**Electron affinity, ionisation energy and minimum direct gap for films with (110) faces**

Below are 8 films with (110) faces with their electron affinity, ionisation energy and minimum direct gap. All values come from PBE+D3(BJ) calculations run in GPAW. The geometries used here were relaxed with LDA in a separate step.

\begin{tabular}{lrrrrr}
\hline
crystal & crystal structure & film & electron affinity (eV) & ionisation energy (eV) & minimum direct gap (eV) \\
\hline
BeSe(110) & zinc blende & 9.0 Å & 1.653 & 5.871 & 4.43 \\
MgO(110) & – & 8 Å, Mg at the surface & 2.601 & 5.439 & 3.09 \\
Si2N2O(110) & Cmc2\_1 & 18.7 Å & 2.681 & 6.471 & 3.85 \\
SiO2(110) & rutile & 14.7 Å & 3.887 & 7.719 & 3.83 \\
GaSb(110) & zinc blende & 12.8 Å & 3.976 & 4.459 & 0.83 \\
Mg3Cd2O5(110) & – & 8 Å, Cd at the surface & 4.336 & 5.255 & 0.95 \\
ZnSnP2(110) & I-42d & 7.9 Å & 4.465 & 5.118 & 1.13 \\
SiS2(110) & I-42d & 5.7 Å & 4.488 & 6.620 & 2.16 \\
\hline
\end{tabular}

Sorting by minimum direct gap roughly sorts by ionisation energy too: a larger minimum direct gap mostly goes with a higher ionisation energy. Compare BeSe(110) and SiO2(110): the minimum direct gap of BeSe(110) is larger (4.43 eV against 3.83 eV), while its ionisation energy of 5.871 eV is lower than the 7.719 eV of SiO2(110).